Calculated with MACE-MPA-0 in MACE 0.3.16, the volume per atom, transverse speed of sound and density of 15 crystals of space group I4/mmm are collected in the table below.

| crystal | volume per atom (Å³) | transverse speed of sound (km/s) | density (g/cm³) |
|---|---|---|---|
| Sr3Ca5 | 46.9 | 1.77 | 2.1 |
| Ba3Zr2Te7 | 37.5 | 1.70 | 5.5 |
| Gd2YO2 | 25.7 | 2.19 | 5.6 |
| Ge3Te2S | 24.8 | 2.31 | 5.6 |
| Zr3NbO8 | 11.2 | 3.82 | 6.1 |
| La2AsO2 | 20.6 | 2.42 | 6.2 |
| Ti2GaCu | 15.2 | 2.72 | 6.3 |
| Na5Au3O4 | 16.6 | 2.18 | 6.4 |
| Ti2Nb2C3N | 10.6 | 5.35 | 6.5 |
| VCo3 | 11.1 | 3.52 | 8.5 |
| FeCo4 | 11.2 | 2.87 | 8.6 |
| Zr3Hf2N5 | 12.0 | 3.61 | 9.7 |
| Ta2NbCo12W | 12.1 | 3.28 | 11.6 |
| Ga2PdPt5 | 15.3 | 1.93 | 16.6 |
| LiAu8 | 17.6 | 1.16 | 16.6 |

- In most pairs, the crystal with the higher transverse speed of sound has the smaller volume per atom.
- Gd2YO2 and LiAu8 run against this tendency: Gd2YO2 has the higher transverse speed of sound (2.19 km/s against 1.16 km/s), yet its volume per atom is larger, 25.7 Å³ against 17.6 Å³.
- Another case runs against the trend. Ge3Te2S has a higher transverse speed of sound than Ga2PdPt5, 2.31 km/s against 1.93 km/s, but its volume per atom of 24.8 Å³ is larger than the 15.3 Å³ of Ga2PdPt5.
- A mean transverse speed of sound of 4.15 km/s holds for the 3 crystals that contain niobium. The remaining ones average 2.37 km/s.